## The maximum atomic spin moments of crystals of space group C2/m

The following data cover 16 crystals of space group C2/m. Their maximum atomic spin moments were calculated with r2SCAN, using VASP. Each structure had first been relaxed with PBE+U. Mean atomic masses are taken from the formulae and do not come from the calculations.

| crystal | mean atomic mass (u) | max. spin moment of an atom (μB) |
|---|---|---|
| MnPbBiO5 | 69 | 1.7 |
| Fe3Ag2Pb2O6 | 69 | 3.4 |
| K2Co2Bi2O7 | 56 | 2.9 |
| K2Ta4Co2O13 | 54 | 2.7 |
| K2Ta4Mn2O13 | 53 | 4.5 |
| Co2Ag2TeO6 | 51 | 2.7 |
| Lu2Mn3Sb3O14 | 50 | 4.6 |
| Cs2Fe3AgF12 | 43 | 4.3 |
| CoNiAg2F7 | 42 | 3.1 |
| Rb2Ni2O3F2 | 42 | 1.8 |
| Rb4BaV5O15 | 39 | 0.6 |
| V3FeHgO10 | 38 | 3.2 |
| K3Zn2CoF9 | 32 | 2.8 |
| K2Cr9O19 | 28 | 2.4 |
| Mg2VFe3O8 | 28 | 4.1 |
| Na5MnF8 | 23 | 3.8 |

Within this set of crystals, the mean atomic mass cannot be read off from the maximum atomic spin moment. The values of maximum atomic spin moment span the interval between Rb4BaV5O15, with 0.6 μB, and Lu2Mn3Sb3O14, with 4.6 μB.